# Computed change in volume per atom and distance to the site's neighbours of selected cadmium-doped crystals that contain arsenic

The change in volume per atom and distance to the site's neighbours in this table were calculated for 6 cadmium-doped crystals that contain arsenic with PBE. The calculations were run in CP2K.

| crystal | crystal structure | defect | change in volume (%) | mean distance to neighbours (Å) |
|---|---|---|---|---|
| VBi2AsO8 | I-4 | Cd-doped, cell of 24 atoms | −2.628 | 2.4642 |
| AlInBAs3 | P3m1 | Cd-doped, cell of 24 atoms | −1.258 | 2.5962 |
| Al2InAsP2 | Imm2 | Cd-doped, cell of 30 atoms | −0.259 | 2.6206 |
| Al3GaSbAs2P | Pm | Cd-doped, cell of 32 atoms | 0.834 | 2.6723 |
| Al4Sb3As | Amm2 | Cd-doped, cell of 32 atoms | 0.905 | 2.7849 |
| BaAgAs | P6_3/mmc | Cd-doped, cell of 24 atoms | 1.041 | 2.7302 |

Among these crystals, Cd-doped BaAgAs has the largest change in volume per atom, at 1.041 %, and Cd-doped VBi2AsO8 the smallest, at −2.628 %. As a rule, though with some exceptions, the crystals with the larger distances to the site's neighbours also have the larger changes in volume per atom. For Cd-doped Al4Sb3As (distance to the site's neighbours 2.7849 Å, change in volume per atom 0.905 %) and Cd-doped BaAgAs (distance to the site's neighbours 2.7302 Å, change in volume per atom 1.041 %), the tendency fails: the larger distance to the site's neighbours belongs to Cd-doped Al4Sb3As, yet its change in volume per atom is smaller.